Table of outward shift of the neighbours and defect formation energy: gallium vacancies

For this table we calculated the outward shift of the neighbours and defect formation energy of 16 gallium vacancies, using PET-OMat-S+D3(BJ) as implemented in UPET.

| crystal | crystal structure | defect | mean outward shift of neighbours (Å) | defect formation energy (eV) |
|---|---|---|---|---|
| Al2GaAs3 | P3m1 | Ga vacancy, +1% biaxial strain in the (0001) plane, cell of 53 atoms | -0.3 | 3.4 |
| GaAlAs2 | Cm | Ga vacancy (site 2 of 3), cell of 35 atoms | -0.3 | 3.3 |
| AlGa2As3 | P3m1 | Ga vacancy (site 1 of 2), cell of 23 atoms | -0.2 | 3.2 |
| Ga2SeS | P-6m2 | Ga vacancy (next to 1 Ga and 3 S), cell of 31 atoms | 0.0 | 3.0 |
| GaAlP2 | R3m | Ga vacancy, cell of 27 atoms | 0.0 | 3.1 |
| Ga5SbAsP3 | R3m | Ga vacancy (site 5 of 5), cell of 29 atoms | -0.5 | 1.3 |
| AlGa2In3P6 | P3m1 | Ga vacancy (site 1 of 2), cell of 35 atoms | -0.1 | 4.5 |
| GaAlSb2 | P3m1 | Ga vacancy (site 2 of 3), cell of 35 atoms | -0.3 | 2.1 |
| Ga3InAs4 | Amm2 | Ga vacancy (site 2 of 2), cell of 31 atoms | -0.3 | 2.9 |
| Ga3In5Se5S3 | Cm | Ga vacancy (site 1 of 3), cell of 31 atoms | -0.6 | 2.3 |
| GaInN2 | P3m1 | Ga vacancy, −1% biaxial strain in the (0001) plane, cell of 35 atoms | 0.3 | 7.1 |
| Al3Ga2As2P3 | Cm | Ga vacancy (next to 2 As and 2 P), cell of 29 atoms | -0.2 | 4.0 |
| GaAl3N4 | P-43m | Ga vacancy, cell of 31 atoms | 0.1 | 7.9 |
| GaSBr | Pmmn | Ga vacancy, cell of 23 atoms | 0.1 | 3.2 |
| Al2Ga3In3N8 | Cm | Ga vacancy (site 2 of 3), cell of 31 atoms | 0.2 | 7.0 |
| GaTlGe2Te2 | R3m | Ga vacancy, cell of 23 atoms | -0.5 | 2.0 |

If you sort by defect formation energy, the Ga vacancy in GaAl3N4 comes out on top with 7.9 eV, while the Ga vacancy in Ga5SbAsP3 sits at the bottom with 1.3 eV. Looking at outward shift of the neighbours and defect formation energy side by side, most crystals with a larger outward shift of the neighbours also show a higher defect formation energy. The trend does not hold for the Ga vacancy in Ga2SeS and the Ga vacancy in Al2GaAs3. The Ga vacancy in Ga2SeS has a larger outward shift of the neighbours than the Ga vacancy in Al2GaAs3 (0.0 Å and -0.3 Å). Its defect formation energy of 3.0 eV is still lower than the 3.4 eV of the Ga vacancy in Al2GaAs3. The same happens with the Ga vacancy in GaSBr and the Ga vacancy in AlGa2In3P6. Although the Ga vacancy in GaSBr has a larger outward shift of the neighbours than the Ga vacancy in AlGa2In3P6 (0.1 Å versus -0.1 Å), its defect formation energy of 3.2 eV is lower than that of the Ga vacancy in AlGa2In3P6, which is 4.5 eV. Averaged over the 3 crystals that contain nitrogen, the defect formation energy is 7.3 eV. For the remaining crystals it is 2.9 eV. For the defect energies, the defects are neutral and atoms are taken from or returned to the pure elements.